## Crystals that contain nitrogen and their calculated volume per atom, minimum optical phonon frequency, maximum zone-centre phonon frequency without LO shift and density

The table lists the volume per atom, minimum optical phonon frequency, maximum zone-centre phonon frequency without LO shift and density of 12 crystals that contain nitrogen, calculated with GFN1-xTB in tblite 0.8.0.

| crystal | volume per atom (Å³) | min. optical phonon at Γ (cm⁻¹) | max. phonon at Γ, no LO shift (cm⁻¹) | density (g/cm³) |
|---|---|---|---|---|
| Ti2N (I4_1/amd) | 12.232 | 197.70 | 326.1 | 4.97 |
| Ti2N (rutile) | 12.336 | −139.74 | 358.1 | 4.92 |
| In6As3P2N (P31m) | 25.195 | 29.75 | 396.3 | 5.44 |
| In7P6N (Imm2) | 25.157 | 38.37 | 406.9 | 4.73 |
| GaIn3AsN3 (P3m1) | 17.947 | 23.07 | 449.9 | 6.14 |
| Ti4CN3 (C2/m) | 9.359 | 144.67 | 538.2 | 5.44 |
| HfTi3C2N2 (Pmmm) | 10.035 | 122.44 | 608.9 | 7.74 |
| AlB3As3N (P3m1) | 13.253 | −330.36 | 832.9 | 4.67 |
| AlB3P2N2 (R3m) | 10.486 | 143.55 | 869.2 | 2.96 |
| AlB5As3N3 (Cm) | 10.388 | 162.01 | 871.6 | 4.63 |
| AlB3As2N2 (Cm) | 10.847 | −59.75 | 871.8 | 4.54 |
| GaB5P2N4 (Amm2) | 12.087 | −310.41 | 1312.3 | 2.77 |

A higher density is, for the most part, accompanied by a lower maximum zone-centre phonon frequency without LO shift. The tendency does not hold for HfTi3C2N2 compared with Ti2N (rutile). Although the density of HfTi3C2N2 is higher, 7.74 g/cm³ as opposed to 4.92 g/cm³, its maximum zone-centre phonon frequency without LO shift of 608.9 cm⁻¹ is higher than the 358.1 cm⁻¹ of Ti2N (rutile). GaIn3AsN3 and Ti2N (I4_1/amd) also do not follow the trend. The density is higher for GaIn3AsN3 (6.14 g/cm³) than for Ti2N (I4_1/amd) (4.97 g/cm³), while the maximum zone-centre phonon frequency without LO shift of GaIn3AsN3 (449.9 cm⁻¹) is higher than that of Ti2N (I4_1/amd) (326.1 cm⁻¹). A negative number among the phonon frequencies below stands for an imaginary frequency, which marks the structure as unstable in its present form. Not all of the crystals considered here are necessarily obtainable, as calculations of this kind cannot show this. Some exist only as computed structures.